I ran r2SCAN calculations in VASP for 7 films with (100) faces, and the table gives their ionisation energy, electron affinity and mean nearest-neighbour distance.

| crystal | crystal structure | film | ionisation energy (eV) | electron affinity (eV) | mean nearest-neighbour distance (Å) |
|---|---|---|---|---|---|
| BaCdSbF(100) | P4/nmm | 9.1 Å | 3.2 | 2.153 | 2.704 |
| ZrO2(100) | P4_2/nmc | 3.6 Å | 6.4 | 2.384 | 1.992 |
| AlIn2Sb3(100) | I-4m2 | 4.5 Å | 5.1 | 3.726 | 2.717 |
| Ga2AsN(100) | Pmn2_1 | 7.1 Å | 5.5 | 3.903 | 2.037 |
| HfTiO4(100) | Pmma | 3.9 Å | 7.4 | 4.231 | 1.903 |
| GaB2N3(100) | Imm2 | 4.1 Å | 5.8 | 4.412 | 1.554 |
| B3P2N(100) | Imm2 | 7.5 Å | 5.8 | 4.584 | 1.666 |

In this set, HfTiO4(100) has the highest ionisation energy and BaCdSbF(100) the lowest ionisation energy, with values of 7.4 eV and 3.2 eV. Where the ionisation energy is higher, the mean nearest-neighbour distance is mostly smaller. HfTiO4(100) does not follow this: its ionisation energy is higher than that of GaB2N3(100) (7.4 eV against 5.8 eV), yet its mean nearest-neighbour distance is larger (1.903 Å against 1.554 Å).